## Table of transverse speed of sound and Young's modulus: crystals of two elements

This table holds calculated transverse speed of sound and Young's modulus for 12 crystals of two elements. The method is MACE-MPA-0, and the program is MACE.

```
crystal    structure  transverse speed of sound (km/s)  Young's modulus (GPa)
Mg3Ag           Immm                              2.06                  41.98
AlSb       NiAs type                              1.77                  44.38
HgS        rock salt                              1.51                  55.31
EuSe       rock salt                              2.11                  73.07
Fe4Ni           I4/m                              3.09                 200.14
TiNi2    cubic Laves                              3.33                 209.12
Nb2Co7          C2/m                              3.04                 223.63
Co2Mo    cubic Laves                              3.05                 237.84
TiB        rock salt                              4.83                 255.27
NiO             R-3m                              4.25                 293.14
CoRh           Fd-3m                              3.40                 304.82
WB4             Immm                              4.70                 465.32
```

As transverse speed of sound rises, Young's modulus mostly rises too. Mg3Ag and HgS break the pattern. The transverse speed of sound of Mg3Ag is higher (2.06 km/s against 1.51 km/s), but its Young's modulus is lower (41.98 GPa against 55.31 GPa). Of all entries, TiB has the highest transverse speed of sound (4.83 km/s) and HgS the lowest (1.51 km/s).